Films with (100) faces: ionisation energy, mean nearest-neighbour distance and electron affinity

For this table I ran the unnamed code with r2SCAN on 18 films with (100) faces and took their ionisation energy, mean nearest-neighbour distance and electron affinity from the output.

| crystal | crystal structure | film | ionisation energy (eV) | mean nearest-neighbour distance (Å) | electron affinity (eV) |
|---|---|---|---|---|---|
| V2O5(100) | Pmmn | 8.8 Å | 7.53 | 1.68 | 5.70 |
| FeAsSe(100) | P2_1/c | 10.7 Å | 5.07 | 2.29 | 4.80 |
| Zr5Ti5S2O18(100) | – | 10 Å, S at the surface | 7.49 | 1.96 | 4.76 |
| Ag2S3(100) | Fdd2 | 6.0 Å | 5.76 | 2.22 | 4.66 |
| Al2GaInN4(100) | I-4 | 6.8 Å | 5.05 | 1.86 | 4.61 |
| Al2Ga3Sb4As(100) | Imm2 | 4.3 Å | 5.15 | 2.55 | 4.09 |
| ScHfTaO6(100) | P4_2nm | 7.2 Å | 7.94 | 1.95 | 4.08 |
| SrBiClO2(100) | Cmcm | 11.4 Å | 6.15 | 2.37 | 4.06 |
| Ga6Sb2AsP3(100) | C2 | 12.3 Å | 5.10 | 2.41 | 4.00 |
| GaIn4Sb5(100) | I-4m2 | 4.6 Å | 4.97 | 2.75 | 3.99 |
| MgAg2GeTe4(100) | I-42m | 6.3 Å | 5.63 | 2.65 | 3.97 |
| BaZn2P2(100) | I4/mmm | 5.9 Å | 3.85 | 2.54 | 3.54 |
| ZrHf3O8(100) | Cmmm | 6.8 Å | 7.74 | 1.99 | 3.18 |
| Na3VO4(100) | I-42m | 7.5 Å | 5.77 | 1.89 | 3.13 |
| ThHfSi2O8(100) | I-4m2 | 3.4 Å | 7.25 | 1.71 | 3.00 |
| CaLi2SiO4(100) | I-42m | 5.0 Å | 6.83 | 1.77 | 2.82 |
| Li2ScInO4(100) | I-4m2 | 10.6 Å | 5.44 | 2.11 | 2.30 |
| Li2MgZrO4(100) | I-4m2 | 4.2 Å | 5.54 | 2.05 | 1.16 |

There is no pattern I can make out linking electron affinity to mean nearest-neighbour distance for these crystals. Among the 3 crystals that contain lithium, the mean electron affinity is 2.09 eV, compared with 4.10 eV for the remaining ones. With an electron affinity of 4.09 eV, Al2Ga3Sb4As(100) is close to ScHfTaO6(100) at 4.08 eV. Their mean nearest-neighbour distances, though, are 2.55 Å and 1.95 Å.